For 10 crystals that contain oxygen, the table gives the band gap and density as obtained from rVV10 calculations carried out with Quantum ESPRESSO.

| crystal | band gap (eV) | density (g/cm³) |
|---|---|---|
| SiO2 (fluorite) | 1.52 | 4.063 |
| NbO2 (Pa-3) | 0.00 | 6.220 |
| H2C11OF4 (P-1) | 1.69 | 2.013 |
| Pb2SO (Pmc2_1) | 0.79 | 7.677 |
| AlAsO4 (I-4) | 3.88 | 2.837 |
| H3C8N2O2 (P2_1) | 1.26 | 1.695 |
| GeSnO4 (Cmmm) | 0.41 | 6.271 |
| BaSrTi2O6 (Fm-3m) | 1.77 | 5.426 |
| CdO (rock salt) | 0.00 | 7.764 |
| SnO (Pmn2_1) | 1.40 | 5.734 |

On the whole, the band gap is smaller where the density is higher. BaSrTi2O6 and H3C8N2O2 show that the rule can fail. The density is higher for BaSrTi2O6 (5.426 g/cm³) than for H3C8N2O2 (1.695 g/cm³), whereas the band gap is larger for BaSrTi2O6 (1.77 eV) than for H3C8N2O2 (1.26 eV). Another case of this kind is Pb2SO compared with NbO2. Although the density of Pb2SO (7.677 g/cm³) is higher than that of NbO2 (6.220 g/cm³), the band gap of Pb2SO (0.79 eV) is larger than that of NbO2 (0.00 eV).